**Substitution energy and distance to the site's neighbours of phosphorus-doped crystals**

Calculated substitution energy and distance to the site's neighbours for 10 phosphorus-doped crystals follow. Method: PBE+D3(BJ), program: GPAW 26.7.0.

```
crystal    crystal structure                     defect  substitution energy (eV)  mean distance to neighbours (Å)
WMoTe2S2                P3m1  P-doped, cell of 36 atoms                     -0.08                           2.4472
ZrTiS4                 P-3m1  P-doped, cell of 24 atoms                      2.48                           2.5794
W3MoSe4S4              P-6m2  P-doped, cell of 36 atoms                      1.28                           2.4063
PtSnSe3S                P3m1  P-doped, cell of 24 atoms                      0.55                           2.3932
TaS2               CdI2 type  P-doped, cell of 27 atoms                      1.43                           2.4694
WMoSe4                  Pmma  P-doped, cell of 24 atoms                      1.17                           2.4079
Hf2Se3S                P-3m1  P-doped, cell of 36 atoms                      2.40                           2.5382
ZrHf2Se6               P-3m1  P-doped, cell of 36 atoms                      1.77                           2.5494
Al4TeSe2S               P3m1  P-doped, cell of 32 atoms                      1.53                           2.3309
ZrSnSe3S                P3m1  P-doped, cell of 24 atoms                      2.34                           2.5738
```

Distance to the site's neighbours is largest for P-doped ZrTiS4, at 2.5794 Å, and smallest for P-doped Al4TeSe2S, at 2.3309 Å. A larger distance to the site's neighbours generally goes with a higher substitution energy, though not in every case. The tendency does not hold for P-doped WMoTe2S2 and P-doped Al4TeSe2S. Despite a larger distance to the site's neighbours (2.4472 Å against 2.3309 Å), P-doped WMoTe2S2 has a lower substitution energy, -0.08 eV against 1.53 eV. The 3 crystals that contain zirconium have a mean distance to the site's neighbours of 2.5675 Å. The others average 2.4276 Å. All defects are neutral. Their energies refer to atoms exchanged with the pure elements.